## Table of crystals of two elements with their computed minimum direct gaps

For 9 crystals of two elements we calculated the minimum direct gaps with PBEsol+U in Elk, and the table collects the results. We took the structures as relaxed with PBEsol and did not relax them again. Keep in mind that the mean atomic mass comes from the formula, not from the calculations.

| crystal | structure | minimum direct gap (eV) | mean atomic mass (u) |
|---|---|---|---|
| BeS | zinc blende | 5.53 | 20.54 |
| CaO | rock salt | 3.92 | 28.04 |
| ZnO | rock salt | 2.34 | 40.69 |
| ZnS | P6_3mc | 2.44 | 48.72 |
| SrO | rock salt | 3.27 | 51.81 |
| ZnSe | zinc blende | 1.50 | 72.18 |
| CdS | zinc blende | 1.00 | 72.23 |
| ZnTe | zinc blende | 1.46 | 96.49 |
| ZnTe | P6_3mc | 1.47 | 96.49 |

If you scan the minimum direct gap column, the top value belongs to BeS with 5.53 eV and the bottom value to CdS with 1.00 eV. Roughly speaking, the crystals with the higher mean atomic mass are the ones with the smaller minimum direct gap, though there are exceptions. Not every pair fits. For SrO the mean atomic mass is 51.81 u and for ZnO it is 40.69 u, so SrO is ahead there. Its minimum direct gap, however, is larger: 3.27 eV for SrO, 2.34 eV for ZnO. Averaged over the 5 crystals that contain zinc, the minimum direct gap is 1.84 eV. Over the remaining crystals it is 3.43 eV.